Using CP2K and the PBEsol method, we computed the electron affinity, ionisation energy and band gap for 9 films with (11-20) faces, and the table gathers them in one place. Before these calculations, each structure was relaxed with another method, r2SCAN.

```json
[
  {"crystal": "RbSrCO3F(11-20)", "crystal structure": "P-6m2", "film": "7.9 Å", "electron affinity (eV)": 1.7, "ionisation energy (eV)": 5.164, "band gap (eV)": 3.495},
  {"crystal": "LaAlO3(11-20)", "crystal structure": "R-3c", "film": "5.4 Å", "electron affinity (eV)": 2.1, "ionisation energy (eV)": 5.747, "band gap (eV)": 3.686},
  {"crystal": "Ba2Li2CS(11-20)", "crystal structure": "P-6m2", "film": "8.3 Å", "electron affinity (eV)": 2.1, "ionisation energy (eV)": 2.256, "band gap (eV)": 0.189},
  {"crystal": "Si3Sn(11-20)", "crystal structure": "P3m1", "film": "8.0 Å, H-capped", "electron affinity (eV)": 3.2, "ionisation energy (eV)": 4.752, "band gap (eV)": 1.540},
  {"crystal": "AlAs(11-20)", "crystal structure": "wurtzite", "film": "10.0 Å", "electron affinity (eV)": 3.8, "ionisation energy (eV)": 5.329, "band gap (eV)": 1.571},
  {"crystal": "Ga2BAs3(11-20)", "crystal structure": "P3m1", "film": "7.7 Å", "electron affinity (eV)": 4.3, "ionisation energy (eV)": 4.950, "band gap (eV)": 0.698},
  {"crystal": "Al2SbAs(11-20)", "crystal structure": "P3m1", "film": "6.3 Å", "electron affinity (eV)": 4.5, "ionisation energy (eV)": 5.056, "band gap (eV)": 0.593},
  {"crystal": "In3P2N(11-20)", "crystal structure": "P3m1", "film": "5.9 Å", "electron affinity (eV)": 4.6, "ionisation energy (eV)": 5.124, "band gap (eV)": 0.516},
  {"crystal": "AlGaAsN(11-20)", "crystal structure": "R3m", "film": "5.4 Å", "electron affinity (eV)": 4.8, "ionisation energy (eV)": 5.044, "band gap (eV)": 0.259}
]
```

The band gap and the ionisation energy are broadly linked, in that crystals with a larger band gap mostly show a higher ionisation energy. One exception is Si3Sn(11-20). Its band gap of 1.540 eV is larger than the 0.516 eV of In3P2N(11-20), but its ionisation energy, at 4.752 eV, is lower than that of In3P2N(11-20), at 5.124 eV. Of all the crystals in the table, LaAlO3(11-20) has the highest ionisation energy, at 5.747 eV, and Ba2Li2CS(11-20) has the lowest, at 2.256 eV.